For this table we took 7 crystals of two elements and ran LDA+SOC calculations in the unnamed plane-wave code to get their maximum zone-centre phonon frequency without LO shift, density of states near the Fermi level, density and mean nearest-neighbour distance.

```
crystal               max. phonon at Γ, no LO shift (cm⁻¹)  DOS within 0.2 eV of the Fermi level (states/eV per atom)  density (g/cm³)  mean nearest-neighbour distance (Å)
ScN (rock salt)                                      315.9                                                        0.0             4.51                               2.2137
ScTe (rock salt)                                     219.7                                                        0.7             6.05                               2.8722
TaPd (CsCl type)                                      95.3                                                        1.2            15.01                               2.7432
PtPb2 (fluorite)                                     108.6                                                        0.5            13.90                               2.8702
ScS (rock salt)                                      338.4                                                        0.5             3.86                               2.5493
TaC (zinc blende)                                    657.9                                                        0.4            11.90                               2.0604
In2Pt (antifluorite)                                 145.8                                                        0.4            11.24                               2.7314
```

When we lined up mean nearest-neighbour distance against maximum zone-centre phonon frequency without LO shift, the crystals with a larger mean nearest-neighbour distance mostly had a lower maximum zone-centre phonon frequency without LO shift, though not in every case. An exception we marked was ScTe. Its mean nearest-neighbour distance of 2.8722 Å was larger than the 2.7432 Å of TaPd, but its maximum zone-centre phonon frequency without LO shift of 219.7 cm⁻¹ came out higher than the 95.3 cm⁻¹ of TaPd. Looking down the maximum zone-centre phonon frequency without LO shift column, TaC came out on top with 657.9 cm⁻¹, while TaPd was at the other end with 95.3 cm⁻¹.